Films with (0001) faces: density of states near the Fermi level and mean nearest-neighbour distance

Below are density of states near the Fermi level and mean nearest-neighbour distance of 14 films with (0001) faces. All values come from PBEsol calculations in the unnamed code.

```
crystal          crystal structure                     film  DOS within 0.2 eV of the Fermi level (states/eV per atom)  mean nearest-neighbour distance (Å)
Pd2Rh(0001)              CdI2 type                   20.2 Å                                                        1.9                                2.692
CoRu(0001)                       –   9 Å, Co at the surface                                                        1.3                                2.489
InCu3O2(0001)                 R-3m                   16.2 Å                                                        0.1                                1.922
Cu3Sn(0001)               P6_3/mmc                    4.3 Å                                                        0.5                                2.578
Hf5In4Sn6(0001)                  –  13 Å, In at the surface                                                        0.6                                2.941
Co3Si(0001)               P6_3/mmc                    3.9 Å                                                        2.4                                2.352
Nb3S4(0001)                 P6_3/m                    5.0 Å                                                        0.4                                2.389
Ti4Al3(0001)                P6_3/m                    6.7 Å                                                        1.2                                2.730
Ti(0001)                    P6/mmm                   12.1 Å                                                        1.0                                2.630
Cu2Sn2Sb(0001)                   –  13 Å, Sb at the surface                                                        0.4                                2.654
BaMo3Te3(0001)                   –  11 Å, Ba at the surface                                                        0.6                                2.791
Hf5Sn6Sb4(0001)                  –  13 Å, Sb at the surface                                                        0.7                                2.936
Ti2O3(0001)                   R-3c                    6.9 Å                                                        1.2                                1.908
W4Mo(0001)                    R-3m                    4.5 Å                                                        0.7                                2.478
```

Of the crystals listed, Hf5In4Sn6(0001) has the largest mean nearest-neighbour distance (2.941 Å) and Ti2O3(0001) the smallest mean nearest-neighbour distance (1.908 Å). There is no evident relation between the mean nearest-neighbour distance and the density of states near the Fermi level among the crystals listed. Similar mean nearest-neighbour distance does not mean similar density of states near the Fermi level: Pd2Rh(0001) and Cu2Sn2Sb(0001) have 2.692 Å and 2.654 Å, but 1.9 states/eV per atom and 0.4 states/eV per atom.